Here we have 11 films that contain rhodium, and for each one the table lists the density of states near the Fermi level and work function, all calculated with PBE in SIESTA. Before any of these calculations, the crystal structures had been relaxed with PBEsol, which is another method.

```
crystal           crystal structure    film  DOS within 0.2 eV of the Fermi level (states/eV per atom)  work function (eV)
CoRh(10-11)                    R-3m   6.7 Å                                                      1.498                 4.5
RhIr3(010)                     C2/m   8.1 Å                                                      1.308                 4.4
V2CoRhGe2(100)               Pmn2_1   7.4 Å                                                      0.970                 4.4
Rh2IrSn(100)                 I4/mmm   5.9 Å                                                      0.899                 4.6
Al6Co2RhRu3(100)               P2/m  18.6 Å                                                      0.645                 4.6
PtRhO4(010)                    Cmmm   9.6 Å                                                      0.580                 6.5
Ga2RhRu(110)                Heusler   8.5 Å                                                      0.579                 4.5
YRh(110)                  CsCl type   4.8 Å                                                      0.568                 2.8
Al2RhOs(110)                Heusler  12.7 Å                                                      0.528                 4.7
Al3Rh2Ir(001)                  C2/m   6.3 Å                                                      0.492                 4.7
Rh2SiGe(010)                 Pmc2_1   6.4 Å                                                      0.400                 4.2
```

Nothing in the table has a work function above that of PtRhO4(010), 6.5 eV, or below that of YRh(110), 2.8 eV. As for density of states near the Fermi level and work function, I can't see a clear link between them in these numbers. A pair worth pointing out is Ga2RhRu(110) and YRh(110), whose density of states near the Fermi level is nearly equal at 0.579 states/eV per atom and 0.568 states/eV per atom while their work function clearly isn't, at 4.5 eV and 2.8 eV.